This table covers 6 crystals of space group P4mm. Their exciton binding energy and energy of the first bright exciton come from HSE06+BSE calculations run in VASP 6.6.1. Before these calculations, all structures had been relaxed with HSE06. The mean atomic mass column is derived from each formula rather than computed.

\begin{tabular}{lrrr}
\hline
crystal & mean atomic mass (u) & binding energy of the lowest direct exciton (eV) & first bright exciton (eV) \\
\hline
LiNbO3 & 30 & 0.603 & 3.57 \\
CaNbNO2 & 36 & 0.560 & 2.86 \\
NaNbO3 & 33 & 0.534 & 3.51 \\
KNbO3 & 36 & 0.489 & 3.40 \\
SrNbNO2 & 45 & 0.419 & 3.10 \\
BaTiO3 & 47 & 0.414 & 3.42 \\
\hline
\end{tabular}

Of all entries, LiNbO3 reaches the largest exciton binding energy (0.603 eV) and BaTiO3 the smallest (0.414 eV). As the exciton binding energy increases, the mean atomic mass mostly decreases. The tendency fails for CaNbNO2 and NaNbO3. Although CaNbNO2 has the larger exciton binding energy, 0.560 eV against 0.534 eV, its mean atomic mass of 36 u is higher than the 33 u of NaNbO3. Down the group, the exciton binding energy falls without a break: LiNbO3 0.603 eV, NaNbO3 0.534 eV, KNbO3 0.489 eV.